**Band gaps across crystals that contain oxygen**

This table brings together 10 crystals that contain oxygen and reports their band gaps, which we compute with PBE0 in VASP 6.6.1. The calculations play no part in the mean atomic mass, which the formula already gives.

```
crystal	mean atomic mass (u)	band gap (eV)
BiClO (P4/nmm)	87	4.4
SiO2 (I-42d)	20	8.5
PbO (zinc blende)	112	1.8
MgO (zinc blende)	20	6.0
SnO (rock salt)	67	1.8
SrO (P6_3/mmc)	52	4.7
Mg3SnO (Pm-3m)	42	1.3
Ba2SO (P4/mmm)	81	3.4
SrO (rock salt)	52	5.5
MgO (P6_3/mmc)	20	5.8
```

Mg3SnO has the smallest band gap of the set and SiO2 the largest, with 1.3 eV and 8.5 eV. The mean atomic mass and the band gap mostly move in opposite directions in this table. One exception involves BiClO and Mg3SnO. Although BiClO has the higher mean atomic mass, with 87 u against 42 u, its band gap of 4.4 eV is larger than that of Mg3SnO, 1.3 eV.